Calculated densities of states near the Fermi level of crystals that contain gold

The following table holds the densities of states near the Fermi level of 17 crystals that contain gold. The values come from calculations in VASP with MS2. The geometries had been relaxed with PBEsol before the present calculations. The mean atomic mass follows from the chemical formula and is not a result of the calculations.

| crystal | DOS within 0.2 eV of the Fermi level (states/eV per atom) | mean atomic mass (u) |
|---|---|---|
| Zr3Au (Pm-3n) | 1.018 | 118 |
| CeAu2Si2 (I4/mmm) | 0.967 | 118 |
| Co3Au3Ru2 (P4mm) | 0.922 | 121 |
| Mn2Ni4AuSi (R-3m) | 0.682 | 71 |
| InAuSb2 (P3m1) | 0.529 | 139 |
| AgAuPd2Sb2 (P3m1) | 0.425 | 127 |
| In4AgAuSn4 (C2) | 0.417 | 124 |
| GaAu2Sb (Pmn2_1) | 0.382 | 146 |
| InAu2Pd (P3m1) | 0.354 | 154 |
| InAuO (P4/mmm) | 0.345 | 109 |
| ZrInAu2 (Heusler) | 0.331 | 150 |
| AuSn (NiAs type) | 0.325 | 158 |
| Cu3AuSn4 (C2/m) | 0.310 | 108 |
| Zn4CdAu2Pt (R-3m) | 0.264 | 120 |
| InAgAu2 (P3m1) | 0.237 | 154 |
| LuAu2B2C (I4/mmm) | 0.220 | 100 |
| YAuSeO (R3m) | 0.202 | 95 |

In the table, the density of states near the Fermi level of Zr3Au (1.018 states/eV per atom) is the highest, and that of YAuSeO (0.202 states/eV per atom) the lowest. In this set, the mean atomic mass does not follow the density of states near the Fermi level in any clear way. Calculations of this kind do not show whether all of these crystals can be made. Some exist only on paper.